## Calculated mean nearest-neighbour distance and shear modulus of crystals that contain zirconium

12 crystals that contain zirconium are listed below with their mean nearest-neighbour distance and shear modulus. All values were calculated with PET-OMat-S in UPET.

<table>
<tr><th>crystal</th><th>structure</th><th>mean nearest-neighbour distance (Å)</th><th>shear modulus (GPa)</th></tr>
<tr><td>Zr2TiTaN4</td><td>P4/mmm</td><td>2.2378</td><td>128.63</td></tr>
<tr><td>ZrTa3C4</td><td>Pmmm</td><td>2.2489</td><td>184.79</td></tr>
<tr><td>Zr3TiN4</td><td>Pm-3m</td><td>2.2644</td><td>130.02</td></tr>
<tr><td>ZrW3N4</td><td>C2/m</td><td>2.1212</td><td>83.20</td></tr>
<tr><td>ZrTiVN3</td><td>P3m1</td><td>2.1454</td><td>126.60</td></tr>
<tr><td>ZrTa3C4</td><td>Pmm2</td><td>2.2692</td><td>84.29</td></tr>
<tr><td>ZrGeSnC</td><td>P3m1</td><td>2.2955</td><td>33.27</td></tr>
<tr><td>Zr2NiPtSi4</td><td>Pm</td><td>2.5177</td><td>57.20</td></tr>
<tr><td>CsZrCl3</td><td>P6_3/mmc</td><td>2.8710</td><td>7.12</td></tr>
<tr><td>Cs2ZrPCl</td><td>P-6m2</td><td>3.0946</td><td>7.35</td></tr>
<tr><td>Zr2HfMoO8</td><td>Pmm2</td><td>2.0984</td><td>88.64</td></tr>
<tr><td>ZrCu2PbSe4</td><td>Pm</td><td>2.5187</td><td>24.58</td></tr>
</table>

Where the shear modulus is higher, the mean nearest-neighbour distance is usually smaller. ZrTa3C4 (Pmmm) has a higher shear modulus than Zr2HfMoO8 (184.79 GPa against 88.64 GPa). Its mean nearest-neighbour distance is nevertheless larger: 2.2489 Å against 2.0984 Å. Likewise, Zr3TiN4 has a higher shear modulus than ZrW3N4 (130.02 GPa, 83.20 GPa), and still its mean nearest-neighbour distance of 2.2644 Å is larger than the 2.1212 Å found for ZrW3N4. The mean shear modulus is 132.57 GPa among the 3 crystals that contain tantalum and 62.00 GPa among the others. The highest shear modulus belongs to ZrTa3C4 (Pmmm), at 184.79 GPa. The lowest shear modulus belongs to CsZrCl3, at 7.12 GPa.